# Crystals of space group P3m1 that contain bismuth and their calculated volume per atom and density of states near the Fermi level

The volume per atom and density of states near the Fermi level of 16 crystals of space group P3m1 that contain bismuth, calculated at the r2SCAN level with VASP, are listed in the table. The values of the mean atomic mass are derived from the composition alone and are not results of the calculations.

```json
[
  {"crystal": "In2Ni2Bi", "volume per atom (Å³)": 19.5, "DOS within 0.2 eV of the Fermi level (states/eV per atom)": 0.500, "mean atomic mass (u)": 111.2},
  {"crystal": "CuAuSnBi", "volume per atom (Å³)": 22.2, "DOS within 0.2 eV of the Fermi level (states/eV per atom)": 0.420, "mean atomic mass (u)": 147.1},
  {"crystal": "In2Au2Bi", "volume per atom (Å³)": 24.9, "DOS within 0.2 eV of the Fermi level (states/eV per atom)": 0.402, "mean atomic mass (u)": 166.5},
  {"crystal": "CuAuBiSb", "volume per atom (Å³)": 22.4, "DOS within 0.2 eV of the Fermi level (states/eV per atom)": 0.388, "mean atomic mass (u)": 147.8},
  {"crystal": "CuPdSnBi", "volume per atom (Å³)": 20.8, "DOS within 0.2 eV of the Fermi level (states/eV per atom)": 0.366, "mean atomic mass (u)": 124.4},
  {"crystal": "CuAgSnBi", "volume per atom (Å³)": 22.4, "DOS within 0.2 eV of the Fermi level (states/eV per atom)": 0.360, "mean atomic mass (u)": 124.8},
  {"crystal": "InCuAu2Bi", "volume per atom (Å³)": 21.1, "DOS within 0.2 eV of the Fermi level (states/eV per atom)": 0.352, "mean atomic mass (u)": 156.3},
  {"crystal": "InCu2Pd2SnBi2", "volume per atom (Å³)": 20.7, "DOS within 0.2 eV of the Fermi level (states/eV per atom)": 0.342, "mean atomic mass (u)": 123.9},
  {"crystal": "PdPtBiI", "volume per atom (Å³)": 23.6, "DOS within 0.2 eV of the Fermi level (states/eV per atom)": 0.306, "mean atomic mass (u)": 159.3},
  {"crystal": "Al2InBiAs2", "volume per atom (Å³)": 27.5, "DOS within 0.2 eV of the Fermi level (states/eV per atom)": 0.108, "mean atomic mass (u)": 87.9},
  {"crystal": "Ga2In2BiAs3", "volume per atom (Å³)": 27.9, "DOS within 0.2 eV of the Fermi level (states/eV per atom)": 0.098, "mean atomic mass (u)": 100.4},
  {"crystal": "AlInBiAs", "volume per atom (Å³)": 30.0, "DOS within 0.2 eV of the Fermi level (states/eV per atom)": 0.083, "mean atomic mass (u)": 106.4},
  {"crystal": "Ga2InBi2Sb", "volume per atom (Å³)": 33.1, "DOS within 0.2 eV of the Fermi level (states/eV per atom)": 0.045, "mean atomic mass (u)": 132.3},
  {"crystal": "AlIn2Bi3", "volume per atom (Å³)": 36.4, "DOS within 0.2 eV of the Fermi level (states/eV per atom)": 0.035, "mean atomic mass (u)": 147.3},
  {"crystal": "Al2GaBiAs2", "volume per atom (Å³)": 25.7, "DOS within 0.2 eV of the Fermi level (states/eV per atom)": 0.032, "mean atomic mass (u)": 80.4},
  {"crystal": "AlGaBi2", "volume per atom (Å³)": 32.4, "DOS within 0.2 eV of the Fermi level (states/eV per atom)": 0.024, "mean atomic mass (u)": 128.7}
]
```

- The volumes per atom range from 19.5 Å³ for In2Ni2Bi to 36.4 Å³ for AlIn2Bi3.
- In most cases, the density of states near the Fermi level is lower where the volume per atom is larger.
- One counterexample is found in In2Au2Bi, whose volume per atom is larger than that of InCu2Pd2SnBi2 (24.9 Å³ against 20.7 Å³) while its density of states near the Fermi level is higher (0.402 states/eV per atom against 0.342 states/eV per atom).
- AlInBiAs and Al2GaBiAs2 do not follow the tendency either. With 30.0 Å³ against 25.7 Å³, the volume per atom of AlInBiAs is larger, but its density of states near the Fermi level is higher (0.083 states/eV per atom against 0.032 states/eV per atom).
- The mean volume per atom is 30.4 Å³ for the 5 members that contain aluminium and 23.5 Å³ for the remainder of the set.